Listed here are 10 crystals that contain scandium together with their elastic constants C11, which were computed with r2SCAN using VASP. Unlike the other columns, the mean atomic mass is derived from the formula rather than calculated.

```
crystal,structure,mean atomic mass (u),C11 (GPa)
Sc3AlGe,Pm-3m,46.9,178.24
ScPd3,Cu3Au type,91.1,216.72
ScIn3N4,Pm-3m,55.7,301.48
Sc3InN4,Pm-3m,38.2,370.46
YScN2,P4/mmm,40.5,376.36
ScAuSn,half-Heusler,120.2,152.05
Sc3InN,Pm-3m,52.7,226.11
Sc3AlSi,Pm-3m,38.0,178.04
ScCuSe2,R-3m,66.6,72.38
Sc3GaH12,R-3m,13.5,55.45
```

The elastic constant C11 ranges from 55.45 GPa for Sc3GaH12 up to 376.36 GPa for YScN2. The mean atomic mass and the elastic constant C11 show no clear relation to each other in this table. Sc3InN4 and Sc3AlSi nearly match in mean atomic mass, at 38.2 u and 38.0 u, but not in elastic constant C11, where they give 370.46 GPa and 178.04 GPa. A mean elastic constant C11 of 318.60 GPa is found for the 4 crystals that contain nitrogen, against 142.15 GPa for all other entries.